For 18 point defects in crystals that contain carbon, the defect formation energy and density of states near the Fermi level were computed with r2SCAN using GPAW 26.7.0, and the results are given in the table.

```
crystal,crystal structure,defect,defect formation energy (eV),DOS within 0.4 eV of the Fermi level (states/eV per atom)
Si5Ge2SnC4,Cm,"Si interstitial, cell of 25 atoms",3.77,0.11
Hf3TiC4,Pmmm,"Ti-on-Hf antisite (site 2 of 2), cell of 32 atoms",0.36,0.13
B13C2,R-3m,"B vacancy (next to 2 C), cell of 29 atoms",0.74,0.13
Si3C,P3m1,"C vacancy (site 1 of 2), cell of 31 atoms",3.44,0.14
W5Mo2C7,Cm,"H interstitial, cell of 43 atoms",0.62,0.14
Si4Ge2SnC3,P3m1,"C vacancy (site 2 of 3), cell of 29 atoms",0.23,0.18
ZrHf2CN2,P-3m1,"C-on-N antisite, cell of 24 atoms",1.40,0.25
ZrTa2C3,P-3m1,"H interstitial, cell of 37 atoms",1.10,0.27
Zr2HfCN2,P3m1,"N vacancy (next to 6 Zr), cell of 23 atoms",3.52,0.28
TaNbC,P3m1,"Ta-on-Nb antisite, cell of 27 atoms",-0.14,0.28
HfTa2C3,P-3m1,"Ta-on-Hf antisite, cell of 24 atoms",1.02,0.29
TaW2C3,P-6m2,"C vacancy (next to 6 W), cell of 23 atoms",2.17,0.31
MoSiC2,P3m1,"C interstitial, cell of 33 atoms",1.94,0.32
NbAlWC,P6_3mc,"W vacancy, cell of 31 atoms",1.36,0.35
NbSiC2,R3m,"C vacancy (next to 1 Nb and 3 Si), cell of 27 atoms",1.71,0.37
Ta2VC3,P-3m1,"V-on-Ta antisite, cell of 24 atoms",0.30,0.39
Ti3AlC,Pm-3m,"O interstitial, cell of 41 atoms",-4.25,0.60
Zr2TaC,P6_3/mmc,"Zr vacancy, cell of 31 atoms",4.59,0.68
```

The highest density of states near the Fermi level belongs to the Zr vacancy in Zr2TaC (0.68 states/eV per atom), the lowest to the Si interstitial in Si5Ge2SnC4 (0.11 states/eV per atom). The defect formation energy and the density of states near the Fermi level of these crystals show no evident connection.

For the neutral defects listed, energies refer to exchange of atoms with the pure elements.